**Table of mean nearest-neighbour distance and minimum direct gap for films that contain nitrogen**

For 11 films that contain nitrogen, mean nearest-neighbour distance and minimum direct gap as calculated with LDA using CP2K.

| crystal | crystal structure | film | mean nearest-neighbour distance (Å) | minimum direct gap (eV) |
|---|---|---|---|---|
| RbAsC2N2(100) | – | 9 Å, As at the surface | 1.5692 | 2.49 |
| AlGaInN3(100) | P2_1 | 9.8 Å | 1.8919 | 1.40 |
| AlGa2N3(010) | Immm | 4.2 Å | 2.0333 | 1.50 |
| Al2PN(11-20) | P3m1 | 8.7 Å | 1.9604 | 1.13 |
| AlGaPN(11-20) | R3m | 5.3 Å | 1.9611 | 0.72 |
| CdSiN2(010) | Pna2_1 | 13.3 Å | 1.8329 | 1.91 |
| RbPC2N2(100) | – | 9 Å, P at the surface | 1.5511 | 2.94 |
| AlB2N3(010) | Cm | 7.9 Å | 1.5156 | 2.55 |
| GaAlN2(11-20) | P3m1 | 9.5 Å | 1.8477 | 2.42 |
| Al2GaN3(010) | – | 14 Å, Al at the surface | 1.8598 | 2.66 |
| Si15P2N18(0001) | – | 7 Å, P at the surface | 1.7010 | 1.72 |

Mostly, a crystal with a larger mean nearest-neighbour distance has a smaller minimum direct gap. For Al2GaN3(010) the mean nearest-neighbour distance is larger than for Si15P2N18(0001) (1.8598 Å, 1.7010 Å), but the minimum direct gap is larger (2.66 eV, 1.72 eV). The largest minimum direct gap belongs to RbPC2N2(100) at 2.94 eV, the smallest minimum direct gap to AlGaPN(11-20) at 0.72 eV.